**Crystals of space group I4/mmm that contain chlorine: band gap, mean nearest-neighbour distance, density and effective electron mass**

The table below lists the band gap, mean nearest-neighbour distance, density and effective electron mass of 15 crystals of space group I4/mmm that contain chlorine, all calculated with r2SCAN in VASP 6.6.1.

```json
[
  {"crystal": "K3ScCl4F2", "band gap (eV)": 4.91, "mean nearest-neighbour distance (Å)": 2.45, "density (g/cm³)": 1.6, "electron mass (mₑ)": 2.865},
  {"crystal": "Na5Cl4F", "band gap (eV)": 5.04, "mean nearest-neighbour distance (Å)": 2.56, "density (g/cm³)": 2.1, "electron mass (mₑ)": 0.475},
  {"crystal": "Ca4CCl4", "band gap (eV)": 1.10, "mean nearest-neighbour distance (Å)": 2.73, "density (g/cm³)": 2.6, "electron mass (mₑ)": 0.433},
  {"crystal": "Al2ClF5", "band gap (eV)": 5.61, "mean nearest-neighbour distance (Å)": 1.87, "density (g/cm³)": 2.9, "electron mass (mₑ)": 0.496},
  {"crystal": "ScAg3Cl4F2", "band gap (eV)": 3.03, "mean nearest-neighbour distance (Å)": 2.32, "density (g/cm³)": 3.2, "electron mass (mₑ)": 0.595},
  {"crystal": "Bi2Cl5F", "band gap (eV)": 1.66, "mean nearest-neighbour distance (Å)": 2.54, "density (g/cm³)": 3.5, "electron mass (mₑ)": 0.185},
  {"crystal": "Ca2ZnCl2O2", "band gap (eV)": 2.48, "mean nearest-neighbour distance (Å)": 2.33, "density (g/cm³)": 3.6, "electron mass (mₑ)": 0.789},
  {"crystal": "Cs2CdCl4", "band gap (eV)": 3.81, "mean nearest-neighbour distance (Å)": 2.87, "density (g/cm³)": 3.6, "electron mass (mₑ)": 0.507},
  {"crystal": "Cs2SnBr2Cl4", "band gap (eV)": 2.53, "mean nearest-neighbour distance (Å)": 2.78, "density (g/cm³)": 3.8, "electron mass (mₑ)": 0.530},
  {"crystal": "Cs2Pb2BrCl5", "band gap (eV)": 2.30, "mean nearest-neighbour distance (Å)": 3.08, "density (g/cm³)": 4.2, "electron mass (mₑ)": 0.258},
  {"crystal": "Cs2TeI4Cl2", "band gap (eV)": 1.72, "mean nearest-neighbour distance (Å)": 3.07, "density (g/cm³)": 4.2, "electron mass (mₑ)": 0.407},
  {"crystal": "Cs2InAgCl4F2", "band gap (eV)": 1.97, "mean nearest-neighbour distance (Å)": 2.61, "density (g/cm³)": 4.3, "electron mass (mₑ)": 0.368},
  {"crystal": "Cs2Cd2Br5Cl", "band gap (eV)": 1.51, "mean nearest-neighbour distance (Å)": 2.95, "density (g/cm³)": 4.6, "electron mass (mₑ)": 0.199},
  {"crystal": "Ag5Cl4F", "band gap (eV)": 0.80, "mean nearest-neighbour distance (Å)": 2.54, "density (g/cm³)": 5.5, "electron mass (mₑ)": 0.323},
  {"crystal": "Au5Cl4F", "band gap (eV)": 1.21, "mean nearest-neighbour distance (Å)": 2.28, "density (g/cm³)": 6.9, "electron mass (mₑ)": 0.439}
]
```

In most cases, the crystals with a larger band gap also show a larger effective electron mass. Exceptions exist. For Na5Cl4F, the band gap is 5.04 eV and the effective electron mass 0.475 mₑ, for Ca2ZnCl2O2 they are 2.48 eV and 0.789 mₑ, so the band gap of Na5Cl4F is larger while its effective electron mass is smaller.

Likewise, the band gap of Cs2Pb2BrCl5 (2.30 eV) is larger than that of Au5Cl4F (1.21 eV), yet the effective electron mass of Cs2Pb2BrCl5 is smaller, at 0.258 mₑ against 0.439 mₑ. Of all entries, K3ScCl4F2 has the largest effective electron mass at 2.865 mₑ, and Bi2Cl5F has the smallest effective electron mass at 0.185 mₑ.